LDA calculations in GPAW 26.7.0 give the densities of states near the Fermi level of the 9 crystals that contain selenium listed here. Before these calculations, all structures had been relaxed with PBE+D3(BJ). Unlike the other columns, the mean atomic mass comes from the formula alone.

<table>
<tr><th>crystal</th><th>structure</th><th>mean atomic mass (u)</th><th>DOS within 0.2 eV of the Fermi level (states/eV per atom)</th></tr>
<tr><td>InAuSe2</td><td>P3m1</td><td>117</td><td>0.199</td></tr>
<tr><td>PdPtSe2</td><td>C2/m</td><td>115</td><td>0.561</td></tr>
<tr><td>YAsTe2Se2</td><td>P-6m2</td><td>96</td><td>0.614</td></tr>
<tr><td>GaInTeSe2</td><td>R3m</td><td>94</td><td>0.285</td></tr>
<tr><td>NbSn2Se6</td><td>C2/m</td><td>89</td><td>0.275</td></tr>
<tr><td>YPTe2Se2</td><td>P-6m2</td><td>89</td><td>0.436</td></tr>
<tr><td>GaAsTeSe2</td><td>R3m</td><td>86</td><td>0.173</td></tr>
<tr><td>VAlSe4</td><td>P2/m</td><td>66</td><td>0.477</td></tr>
<tr><td>TiVSe2S2</td><td>P2/m</td><td>53</td><td>0.623</td></tr>
</table>

Of all entries, TiVSe2S2 has the highest density of states near the Fermi level (0.623 states/eV per atom) and GaAsTeSe2 the lowest (0.173 states/eV per atom). No clear link between density of states near the Fermi level and mean atomic mass appears in these data. The density of states near the Fermi level hardly differs between YAsTe2Se2 (0.614 states/eV per atom) and TiVSe2S2 (0.623 states/eV per atom), while the mean atomic mass does (96 u against 53 u).